Each row is one of 8 point defects in crystals that contain platinum. The columns give density of states near the Fermi level and distance to the site's neighbours. Every value was calculated with PBEsol, using VASP.

```
crystal    crystal structure                      defect  DOS within 0.4 eV of the Fermi level (states/eV per atom)  mean distance to neighbours (Å)
PdPt3Si4                Amm2                    8.33% Co                                                      0.144                             2.38
Al4CuPt3                  R3  Ge-doped, cell of 32 atoms                                                      0.244                             2.61
Al2CuPt               P4/mmm                    12.5% Ir                                                      0.268                             2.69
BaPtSi3                 I4mm  La-doped, cell of 25 atoms                                                      0.315                             3.31
In2Pt           antifluorite                    6.25% Mg                                                      0.404                             2.76
MnPtSb              P4_2/mmc                      25% Cu                                                      0.494                             2.93
MnFeNi5Pt             P4/mmm                      10% Li                                                      0.845                             2.53
Fe2Ni9Pt              P4/mmm                    11.1% Cu                                                      1.063                             2.50
```

There is no clear pattern between the distance to the site's neighbours and the density of states near the Fermi level in this data. No crystal here exceeds La-doped BaPtSi3 in distance to the site's neighbours, at 3.31 Å. None falls below PdPt3Si4 with 8.33% Co, at 2.38 Å.